# Results for crystals of space group P-3m1: mean nearest-neighbour distance, elastic constant C44 and elastic constant C13

Calculated values of mean nearest-neighbour distance, elastic constant C44 and elastic constant C13 follow for 10 crystals of space group P-3m1. Method: PET-OMat-S. Program: UPET.

| crystal | mean nearest-neighbour distance (Å) | C44 (GPa) | C13 (GPa) |
|---|---|---|---|
| Fe2N3 | 1.701 | 90 | 203.24 |
| Ti2NbN3 | 2.141 | 168 | 211.56 |
| HfCrN2 | 2.174 | 117 | 159.40 |
| LiCu4S4 | 2.272 | 7 | 10.92 |
| MgAu2C2 | 2.282 | 21 | 65.10 |
| Hf4Cr2CN | 2.415 | 60 | 98.48 |
| ZnFe2HgSb4 | 2.635 | 26 | 48.05 |
| Ag2Au3Pd4Sn3 | 2.798 | 14 | 84.08 |
| GaAuTe2 | 2.929 | 2 | 38.08 |
| Sn3SeS2 | 2.946 | 41 | 44.20 |

Broadly, as the elastic constant C13 rises here, the mean nearest-neighbour distance falls. Ag2Au3Pd4Sn3 goes against this. Its elastic constant C13 is higher than that of LiCu4S4 (84.08 GPa against 10.92 GPa), yet its mean nearest-neighbour distance is larger (2.798 Å against 2.272 Å). The mean nearest-neighbour distance ranges from 1.701 Å for Fe2N3 to 2.946 Å for Sn3SeS2.